The values below are density, volume per atom, formation energy and density of states near the Fermi level of 7 crystals of three elements, computed with LDA as implemented in GPAW.

```json
[
  {"crystal": "Cu2NCl", "structure": "C2", "density (g/cm³)": 5.39, "volume per atom (Å³)": 13.59, "formation energy (eV/atom)": 0.16, "DOS within 0.2 eV of the Fermi level (states/eV per atom)": 0.421},
  {"crystal": "TaVC2", "structure": "P-6m2", "density (g/cm³)": 10.61, "volume per atom (Å³)": 10.02, "formation energy (eV/atom)": -0.16, "DOS within 0.2 eV of the Fermi level (states/eV per atom)": 0.940},
  {"crystal": "VBC", "structure": "P-6m2", "density (g/cm³)": 5.60, "volume per atom (Å³)": 7.30, "formation energy (eV/atom)": -0.21, "DOS within 0.2 eV of the Fermi level (states/eV per atom)": 0.640},
  {"crystal": "SrCd2Ge2", "structure": "I4/mmm", "density (g/cm³)": 6.81, "volume per atom (Å³)": 22.31, "formation energy (eV/atom)": -0.36, "DOS within 0.2 eV of the Fermi level (states/eV per atom)": 0.404},
  {"crystal": "TiVGe2", "structure": "Pmm2", "density (g/cm³)": 7.01, "volume per atom (Å³)": 14.44, "formation energy (eV/atom)": -0.37, "DOS within 0.2 eV of the Fermi level (states/eV per atom)": 0.624},
  {"crystal": "Ti2RuMo", "structure": "Heusler", "density (g/cm³)": 8.52, "volume per atom (Å³)": 14.26, "formation energy (eV/atom)": -0.40, "DOS within 0.2 eV of the Fermi level (states/eV per atom)": 0.927},
  {"crystal": "SrCu2Si2", "structure": "I4/mmm", "density (g/cm³)": 5.48, "volume per atom (Å³)": 16.43, "formation energy (eV/atom)": -0.42, "DOS within 0.2 eV of the Fermi level (states/eV per atom)": 0.316}
]
```

Most crystals with a higher density also show a higher density of states near the Fermi level, although the pattern is not strict. The tendency does not hold for SrCd2Ge2 and Cu2NCl. With 6.81 g/cm³ against 5.39 g/cm³, SrCd2Ge2 leads in density, while its density of states near the Fermi level of 0.404 states/eV per atom is lower than the 0.421 states/eV per atom of Cu2NCl. A mean density of states near the Fermi level of 0.735 states/eV per atom holds for the 3 crystals that contain vanadium, and a mean of 0.517 states/eV per atom for all others. The highest density of states near the Fermi level in the table belongs to TaVC2 (0.940 states/eV per atom), the lowest to SrCu2Si2 (0.316 states/eV per atom).